Collected below are the mean nearest-neighbour distance, density and shear modulus of 10 crystals of space group Pmm2, obtained from Stillinger-Weber calculations carried out with LAMMPS 22 Jul 2025. The mean atomic mass is not a calculated result. It follows directly from the chemical formula.

| crystal | mean atomic mass (u) | mean nearest-neighbour distance (Å) | density (g/cm³) | shear modulus (GPa) |
|---|---|---|---|---|
| Cd4TeSeS2 | 90 | 2.587 | 5.41 | 31.19 |
| Cd3HgTe2Se2 | 119 | 2.697 | 6.42 | 21.95 |
| Hg4TeSeS2 | 134 | 2.589 | 8.01 | 18.97 |
| Zn2Cd2SeS3 | 66 | 2.423 | 4.80 | 33.14 |
| Zn2Cd2Te2SeS | 90 | 2.525 | 5.51 | 27.50 |
| ZnCd3S4 | 66 | 2.439 | 4.69 | 35.79 |
| Zn4TeSeS2 | 67 | 2.429 | 4.84 | 29.93 |
| Cd8Te7Se | 117 | 2.758 | 5.86 | 20.91 |
| Cd4TeS3 | 84 | 2.564 | 5.20 | 33.72 |
| Cd3TeSeS | 96 | 2.599 | 5.57 | 28.49 |

No crystal in the table exceeds ZnCd3S4 in shear modulus (35.79 GPa), and none falls below Hg4TeSeS2 (18.97 GPa). A higher shear modulus generally goes along with a lower density in this table.

Counter to this trend, the shear modulus of Cd4TeSeS2 (31.19 GPa) is higher than that of Zn4TeSeS2 (29.93 GPa), and yet the density of Cd4TeSeS2 (5.41 g/cm³) is higher than that of Zn4TeSeS2 (4.84 g/cm³). Along Zn4TeSeS2 29.93 GPa, Cd4TeSeS2 31.19 GPa, Hg4TeSeS2 18.97 GPa, where only one element changes as one goes down its group, the shear modulus follows no single direction. Of the crystals listed, 4 contain zinc. Their mean shear modulus is 31.59 GPa, against 25.87 GPa for the remainder.